### Point defects in crystals that contain mercury: substitution energy, distance to the site's neighbours and change in volume per atom from calculations

Each row is one of 7 point defects in crystals that contain mercury, and the columns give the substitution energy, distance to the site's neighbours and change in volume per atom. The numbers are calculated, using SevenNet-l3i5 as implemented in SevenNet.

| crystal | crystal structure | defect | substitution energy (eV) | mean distance to neighbours (Å) | change in volume (%) |
|---|---|---|---|---|---|
| HgSb2O6 | P-31m | P-doped, cell of 27 atoms | −1.16 | 1.7464 | −4.4 |
| Ba2Hg3Pd7O14 | C2/m | Pt-doped, cell of 26 atoms | −0.30 | 2.0043 | 0.4 |
| Cu2HgSiTe4 | I-42m | Sb-doped, cell of 40 atoms | 0.29 | 2.8687 | 1.7 |
| Cu2HgSnSe4 | I-42m | Bi-doped, cell of 40 atoms | 0.54 | 2.7929 | 0.9 |
| Cd2Hg2Te3Se | R3m | Sb-doped, cell of 32 atoms | 0.76 | 2.9796 | 0.6 |
| CdHg2S3 | P3m1 | Cu-doped, cell of 24 atoms | 1.07 | 2.3350 | −2.9 |
| Cd2HgSe3 | I-4m2 | As-doped, cell of 30 atoms | 1.46 | 2.6105 | 0.1 |

- As a rough pattern, crystals with a larger distance to the site's neighbours also tend to have a larger change in volume per atom, though not every pair follows it.
- Sb-doped Cd2Hg2Te3Se and Sb-doped Cu2HgSiTe4 go against the trend. Sb-doped Cd2Hg2Te3Se has the larger distance to the site's neighbours of the two (2.9796 Å versus 2.8687 Å), but its change in volume per atom of 0.6 % is smaller than the 1.7 % we get for Sb-doped Cu2HgSiTe4.
- A quick split helps here: the 3 crystals that contain selenium come to 2.7943 Å in mean distance to the site's neighbours, the others to 2.2386 Å.
- The distance to the site's neighbours is largest for Sb-doped Cd2Hg2Te3Se (2.9796 Å) and smallest for P-doped HgSb2O6 (1.7464 Å).

The defects are neutral, and their energies are for atoms exchanged with the pure elements.